The table lists the minimum optical phonon frequency and volume per atom of 13 crystals that contain bromine, as calculated at the MACE-MPA-0 level with MACE.

| crystal | min. optical phonon at Γ (cm⁻¹) | volume per atom (Å³) |
|---|---|---|
| K3BrCl2 (P-6m2) | 53.1 | 34.646 |
| Ta4PBr (P4mm) | 49.4 | 19.753 |
| CuAgIBr (R3m) | 28.8 | 29.604 |
| NaAuBrCl (R3m) | 24.7 | 30.622 |
| Na2IBrO6 (Cm) | 21.7 | 22.323 |
| Cs4CaPb3Br12 (Im-3m) | −28.7 | 42.442 |
| Cs2InCuBr6 (I4/mmm) | −30.0 | 35.383 |
| RbCaIBr2 (Pmma) | −30.3 | 40.941 |
| Ag3BrCl2 (P-6m2) | −33.1 | 23.330 |
| KCaIBr2 (Pmma) | −40.5 | 40.727 |
| Mg2PBr (R-3m) | −44.3 | 22.006 |
| CsSnPbBr5 (Fmmm) | −51.0 | 37.489 |
| Li2Ag2BrCl3 (Pmm2) | −140.4 | 20.820 |

Among the crystals listed, the volume per atom is largest for Cs4CaPb3Br12, at 42.442 Å³, and smallest for Ta4PBr, at 19.753 Å³. The volume per atom and the minimum optical phonon frequency appear to be unrelated within this set. Negative entries in the phonon frequency table denote imaginary frequencies. Their presence indicates that the structure is unstable in the form considered.